We calculated the maximum atomic spin moment, degree of spin polarisation near the Fermi level and formation energy of 13 crystals that contain cobalt with PBE, using Quantum ESPRESSO. The results are listed below. Mean atomic masses need no calculation of the kind above. They are read off the chemical formula. The calculations do not tell us if every crystal here can be made. Some of them have not been made and exist only on paper.

| crystal | max. spin moment of an atom (μB) | degree of spin polarisation (%) | mean atomic mass (u) | formation energy (eV/atom) |
|---|---|---|---|---|
| CoNi2Cu2 (R3m) | 1.76 | 62 | 60.68 | 0.03 |
| Co3Rh (R-3m) | 1.89 | 58 | 69.93 | 0.07 |
| Co2PtRh (R-3m) | 1.99 | 58 | 103.96 | 0.02 |
| Co4Si3Ge (Pm) | 0.29 | 18 | 49.08 | −0.40 |
| AlCoCuPt (P4mm) | 1.17 | 50 | 86.14 | −0.23 |
| CrCo3 (R-3m) | 1.72 | 31 | 57.20 | 0.12 |
| Ti2NbAl3Co2 (Pmm2) | 0.73 | 13 | 48.43 | −0.34 |
| BaCoSeO (Cmcm) | 2.20 | 92 | 72.81 | −1.38 |
| FeCo2Ni (P4mm) | 2.67 | 63 | 58.10 | −0.01 |
| Mn2CoNi (P2/m) | 2.12 | 12 | 56.88 | 0.14 |
| Mn2CoNi (Pmm2) | 0.69 | 3 | 56.88 | 0.06 |
| Al2Co5Pt (R-3m) | 1.96 | 60 | 67.96 | −0.21 |
| InCo3AgBi (P-6m2) | 1.48 | 72 | 101.41 | 0.50 |

The degree of spin polarisation near the Fermi level ranges from 3 % for Mn2CoNi (Pmm2) to 92 % for BaCoSeO. The degree of spin polarisation near the Fermi level and the mean atomic mass tend to rise together: a higher degree of spin polarisation near the Fermi level usually comes with a higher mean atomic mass. The tendency does not hold for FeCo2Ni and AlCoCuPt. Although FeCo2Ni has a higher degree of spin polarisation near the Fermi level (63 % against 50 %), its mean atomic mass of 58.10 u is lower than the 86.14 u of AlCoCuPt. Likewise, the mean atomic mass of BaCoSeO is lower than that of Co2PtRh (72.81 u against 103.96 u), even though BaCoSeO has the higher degree of spin polarisation near the Fermi level, 92 % against 58 %.